**A table of crystals that contain arsenic with their volume per atom and effective hole mass**

For 8 crystals that contain arsenic, the volume per atom and effective hole mass given below were calculated with OFR2 using VASP 6.6.1.

```
crystal	structure	volume per atom (Å³)	hole mass (mₑ)
CsMg4As2P	P4/mmm	25.5	1.08
RbMg4As2P	P4/mmm	24.6	0.74
KMg4As2P	P4/mmm	24.0	0.64
Ba2TaAsO6	Fm-3m	14.1	0.32
CsNa2As	Heusler	27.6	0.28
Be2SiGeAs2P2	P1	18.1	0.27
Be2SiGeAs4	I-4	19.3	0.22
Al2GaCd3As3Se3	Cm	25.0	0.20
```

Sorting the crystals by volume per atom gives no clear pattern in their effective hole mass. RbMg4As2P and Al2GaCd3As3Se3 show that a similar volume per atom need not mean a similar effective hole mass. The volumes per atom are 24.6 Å³ and 25.0 Å³, the effective hole masses 0.74 mₑ and 0.20 mₑ. One element descends its group in the series KMg4As2P 0.64 mₑ, RbMg4As2P 0.74 mₑ, CsMg4As2P 1.08 mₑ, and the effective hole mass becomes larger at each step. The effective hole mass ranges from 0.20 mₑ for Al2GaCd3As3Se3 to 1.08 mₑ for CsMg4As2P.